**Table of volume per atom and density for crystals that contain indium**

I used UPET 0.3.1 with PET-OMat-S to calculate the volume per atom and density for 8 crystals that contain indium. The table gives the values I obtained. Unlike the other columns, the mean atomic mass comes from the formula and not from the calculations.

```
crystal	mean atomic mass (u)	volume per atom (Å³)	density (g/cm³)
K2InAuI6 (P4/mmm)	115.14	42.06	4.5
InPS3 (Immm)	48.39	26.79	3.0
Al2In3As2P3 (R3m)	64.12	25.24	4.2
AlGa2InAsP3 (Ima2)	56.14	22.86	4.1
Ga3InP4 (R3m)	55.99	22.23	4.2
AlGaIn2As2N2 (Pmm2)	63.03	19.10	5.5
LiIn2H6 (P321)	26.96	11.99	3.7
Sc2Ga2InN5 (R3m)	41.42	11.13	6.2
```

I found the largest volume per atom for K2InAuI6, at 42.06 Å³, while the smallest belongs to Sc2Ga2InN5, at 11.13 Å³. In general I found that a higher mean atomic mass goes together with a larger volume per atom, but not in every case. An example that breaks the pattern is AlGaIn2As2N2 compared with InPS3. Its mean atomic mass (63.03 u) is higher than that of InPS3 (48.39 u), and still its volume per atom (19.10 Å³) is smaller than the 26.79 Å³ of InPS3. Calculations like these do not show whether all of these crystals can actually be made, and some of them exist only on paper.